The formation energy, volume per atom and effective electron mass of crystals of space group Pmn2_1

For 8 crystals of space group Pmn2_1, the formation energy, volume per atom and effective electron mass were calculated with SCAN using VASP, and the results are collected in the table below.

| crystal | formation energy (eV/atom) | volume per atom (Å³) | electron mass (mₑ) |
|---|---|---|---|
| TiSiO4 | -3.1209 | 9.1 | 1.238 |
| TaNbO5 | -3.0246 | 13.8 | 0.632 |
| InBAsP | -0.0675 | 18.8 | 0.339 |
| Al2SbAs | -0.3790 | 25.9 | 0.339 |
| SnSiO4 | -2.2981 | 9.8 | 0.321 |
| Ga2AsP | -0.3996 | 21.4 | 0.166 |
| GaAgHg2S4 | -0.3846 | 23.5 | 0.075 |
| In2AsP | -0.3177 | 26.8 | 0.036 |

On the whole, the effective electron mass is smaller where the volume per atom is larger. Compared with Ga2AsP, Al2SbAs has the larger volume per atom (25.9 Å³ against 21.4 Å³) and nevertheless the larger effective electron mass (0.339 mₑ against 0.166 mₑ), contrary to the tendency. The largest effective electron mass in the table belongs to TiSiO4, at 1.238 mₑ, while the smallest is that of In2AsP, at 0.036 mₑ.